This section turns to 9 crystals that contain palladium, whose degree of spin polarisation near the Fermi level and net spin moment per atom were computed with LDA (VWN) as implemented in FLEUR and are listed in the table that follows. The crystal structures used in these calculations had previously been relaxed with PBEsol. Unlike the other columns, the mean atomic mass is not calculated but simply follows from the formula of each crystal.

\begin{tabular}{lrrrr}
\hline
crystal & structure & mean atomic mass (u) & degree of spin polarisation (\%) & net moment per atom (μB) \\
\hline
Mn2Co2Ni3Pd & Pmm2 & 64 & 25.38 & 1.1 \\
FeCo2Ni4Pd & P-4m2 & 64 & 66.99 & 1.1 \\
FeCoPd & P-3m1 & 74 & 59.45 & 1.5 \\
Co3Pd2 & C2/m & 78 & 71.53 & 1.2 \\
MnPd2Sb & Heusler & 97 & 17.23 & 1.1 \\
InCoAgPd3 & P3m1 & 100 & 72.18 & 0.3 \\
MnFePdPt & Cmmm & 103 & 26.34 & 1.7 \\
Ni2PdPt & Cmmm & 105 & 49.41 & 0.4 \\
CeCdPd & P-62m & 120 & 57.35 & 0.2 \\
\hline
\end{tabular}

For the crystals considered here, knowing the net spin moment per atom says little about the degree of spin polarisation near the Fermi level, as no consistent relation between them can be seen.